Table below has 7 crystals of four elements. Columns: elastic constant C13, shear modulus and maximum zone-centre phonon frequency without LO shift. All values calculated with PET-MAD-S 1.6 in UPET.

| crystal | structure | C13 (GPa) | shear modulus (GPa) | max. phonon at Γ, no LO shift (cm⁻¹) |
|---|---|---|---|---|
| InBPN | R3m | 64.1 | 60 | 916 |
| ZrV5CN5 | P3m1 | 101.0 | 179 | 759 |
| Ta2Nb2CN3 | P3m1 | 144.9 | 192 | 662 |
| Ta2NbWC4 | R3m | 214.0 | 144 | 642 |
| Ti3Al2WC2 | P3m1 | 87.2 | 117 | 633 |
| YVCu2Si4 | P4mm | 84.6 | 71 | 357 |
| MgCu2SeS2 | I-4m2 | 64.5 | 17 | 349 |

Ta2NbWC4 has the highest elastic constant C13 in the table, 214.0 GPa. InBPN has the lowest, 64.1 GPa. Trend: higher shear modulus, higher elastic constant C13. It holds for most rows, not all. One case that does not fit: InBPN against MgCu2SeS2. The shear modulus of InBPN is higher (60 GPa against 17 GPa). Its elastic constant C13 is lower (64.1 GPa against 64.5 GPa). 4 crystals contain carbon. Their mean elastic constant C13 is 136.8 GPa. The others average 71.1 GPa.